Elastic constant C11 and density for a set of crystals of three elements

The table lists 8 crystals of three elements with their elastic constant C11 and density. We calculate all values with SevenNet-l3i5 in SevenNet 0.13.0.

\begin{tabular}{lrr}
\hline
crystal & C11 (GPa) & density (g/cm³) \\
\hline
Sn2SeS (P4/mmm) & 82.8 & 5.492 \\
Al3Ni2Rh (P-3m1) & 235.7 & 6.587 \\
Mg4SiGe (P4/mmm) & 88.6 & 2.528 \\
Na3LiO2 (R-3m) & 45.9 & 1.564 \\
ErTaO4 (I-4m2) & 329.9 & 7.711 \\
In5CuSe8 (F-43m) & 60.1 & 5.686 \\
NaLiO2 (P3m1) & 89.9 & 2.342 \\
SrPbF4 (R-3m) & 102.5 & 5.909 \\
\hline
\end{tabular}

The density of ErTaO4 is 7.711 g/cm³. This is the highest value here. The lowest value belongs to Na3LiO2, at 1.564 g/cm³. The table shows a trend. The density is usually higher in crystals whose elastic constant C11 is higher. In5CuSe8 has an elastic constant C11 of 60.1 GPa and a density of 5.686 g/cm³. NaLiO2 has a higher elastic constant C11, 89.9 GPa. Its density, 2.342 g/cm³, is nonetheless lower. This pair goes against the trend.